### Crystals of space group P2_1/c and their calculated density, volume per atom and formation energy

Listed here are 11 crystals of space group P2_1/c with their density, volume per atom and formation energy, calculated at the LDA level using SIESTA 5.4.2. The mean atomic mass is fixed by the formula of each crystal and is therefore not a calculated result.

| crystal | density (g/cm³) | mean atomic mass (u) | volume per atom (Å³) | formation energy (eV/atom) |
|---|---|---|---|---|
| TaIrO4 | 12.245 | 72.9 | 9.88 | -2.2927 |
| HfO2 | 10.581 | 70.2 | 11.01 | -4.0320 |
| PdPtTe4 | 9.424 | 135.3 | 23.84 | -0.2463 |
| CuIrAs2I2 | 8.796 | 109.9 | 20.75 | -0.1216 |
| CoSb2 | 8.605 | 100.8 | 19.46 | -0.1506 |
| HfNbO4 | 7.866 | 55.9 | 11.80 | -3.4252 |
| Sn3O4 | 6.327 | 60.0 | 15.75 | -1.7212 |
| ZnCdSe2O6 | 6.141 | 43.2 | 11.67 | -1.2686 |
| MnRhS4 | 5.796 | 47.7 | 13.66 | -0.9275 |
| ZrS2 | 4.467 | 51.8 | 19.25 | -1.8818 |
| CdP4 | 3.975 | 47.3 | 19.74 | -0.0599 |

Of the crystals in the table, TaIrO4 has the highest density (12.245 g/cm³) and CdP4 the lowest (3.975 g/cm³). Where one crystal has a higher mean atomic mass than another, its density is in most cases higher too. Compared with TaIrO4, PdPtTe4 has a higher mean atomic mass, 135.3 u against 72.9 u. Its density, however, is lower: 9.424 g/cm³ for PdPtTe4 and 12.245 g/cm³ for TaIrO4. Although the atoms of PdPtTe4 are heavier than those of TaIrO4, PdPtTe4 has the lower density, because its volume per atom is 23.84 Å³ compared with 9.88 Å³.